## Computed mean nearest-neighbour distance, electron affinity, energy above the bulk and band gap for sheets that contain chlorine

Listed below are the mean nearest-neighbour distance, electron affinity, energy above the bulk and band gap of 6 sheets that contain chlorine, as calculated with vdW-DF-cx using SIESTA 5.4.2.

```json
[
  {"crystal": "ZrNCl", "form": "2 layers", "mean nearest-neighbour distance (Å)": 2.34, "electron affinity (eV)": 4.88, "energy above the bulk (J/m²)": 0.3, "band gap (eV)": 1.7},
  {"crystal": "CrCl3", "form": "2 layers", "mean nearest-neighbour distance (Å)": 2.34, "electron affinity (eV)": 4.76, "energy above the bulk (J/m²)": 0.3, "band gap (eV)": 1.7},
  {"crystal": "CdCl2", "form": "4 layers", "mean nearest-neighbour distance (Å)": 2.65, "electron affinity (eV)": 4.15, "energy above the bulk (J/m²)": 0.3, "band gap (eV)": 3.7},
  {"crystal": "YCl3", "form": "2 layers", "mean nearest-neighbour distance (Å)": 2.64, "electron affinity (eV)": 3.51, "energy above the bulk (J/m²)": 0.2, "band gap (eV)": 4.7},
  {"crystal": "ZnCl2", "form": "single layer", "mean nearest-neighbour distance (Å)": 2.31, "electron affinity (eV)": 3.26, "energy above the bulk (J/m²)": 0.3, "band gap (eV)": 4.5},
  {"crystal": "AlCl3", "form": "single layer", "mean nearest-neighbour distance (Å)": 2.35, "electron affinity (eV)": 2.42, "energy above the bulk (J/m²)": 0.3, "band gap (eV)": 5.4}
]
```

Of the crystals listed, ZrNCl has the largest electron affinity (4.88 eV) and AlCl3 the smallest electron affinity (2.42 eV). In general, a larger band gap is accompanied by a smaller electron affinity. Counter to this tendency, the electron affinity of YCl3 (3.51 eV) is larger than that of ZnCl2 (3.26 eV), even though the band gap of YCl3 is larger (4.7 eV vs 4.5 eV).